We calculated the maximum gap near the Fermi level, outward shift of the neighbours, defect formation energy and maximum shift of a host atom of 10 oxygen vacancies with PBEsol in the unnamed plane-wave code, and the table summarizes the results.

```
crystal     crystal structure                                                                defect  max. gap near the Fermi level (eV)  mean outward shift of neighbours (Å)  defect formation energy (eV)  max. shift of a host atom (Å)
InCuO2                   R-3m                                           O vacancy, cell of 27 atoms                               1.195                                 -0.40                           3.7                          0.405
Na3LiAl4O8                 C2                             O vacancy (site 3 of 4), cell of 31 atoms                               2.760                                 -0.18                           6.0                          0.400
SrCaAu4O8                 I-4                             O vacancy (site 2 of 2), cell of 27 atoms                               1.148                                 -0.20                           2.1                          0.378
ScInSi2O7                  C2                             O vacancy (site 3 of 4), cell of 32 atoms                               3.046                                 -0.34                           5.3                          0.337
TiSiN2O                    Cc                                           O vacancy, cell of 39 atoms                               1.640                                 -0.22                           5.6                          0.287
Zn3AlInO6                 R3m                             O vacancy (site 3 of 6), cell of 32 atoms                               0.646                                 -0.14                           4.4                          0.262
Ba2TiSnO6               Fm-3m                                           O vacancy, cell of 29 atoms                               1.851                                  0.01                           3.8                          0.247
Na3VO4                  I-42m  O vacancy, +2.4% biaxial strain in the (001) plane, cell of 31 atoms                               2.248                                  0.19                           5.0                          0.221
MgNiO3                    R-3                                           O vacancy, cell of 39 atoms                               0.277                                  0.08                           2.5                          0.203
ZrTi3O8                    P2                             O vacancy (site 1 of 4), cell of 23 atoms                               2.395                                  0.03                           5.7                          0.106
```

- Looking at the outward shift of the neighbours column, the largest value is 0.19 Å for the O vacancy in Na3VO4 and the smallest is -0.40 Å for the O vacancy in InCuO2.
- The maximum shift of a host atom and the outward shift of the neighbours tend to move in opposite directions here: a larger maximum shift of a host atom usually comes with a smaller outward shift of the neighbours.
- The O vacancy in Na3LiAl4O8 and the O vacancy in ScInSi2O7 go against this trend. The O vacancy in Na3LiAl4O8 has the larger maximum shift of a host atom of the two (0.400 Å against 0.337 Å), yet its outward shift of the neighbours (-0.18 Å) is larger than that of the O vacancy in ScInSi2O7 (-0.34 Å).
- Likewise, the O vacancy in Na3VO4 has a larger maximum shift of a host atom than the O vacancy in ZrTi3O8 (0.221 Å and 0.106 Å), but its outward shift of the neighbours is larger than that of the O vacancy in ZrTi3O8: 0.19 Å for the O vacancy in Na3VO4 compared with 0.03 Å for the O vacancy in ZrTi3O8.
- If we separate out the 3 crystals that contain indium, their mean outward shift of the neighbours comes to -0.29 Å, against -0.04 Å for the rest.

Each defect is neutral, and its energy is taken relative to the pure elements with which atoms are exchanged.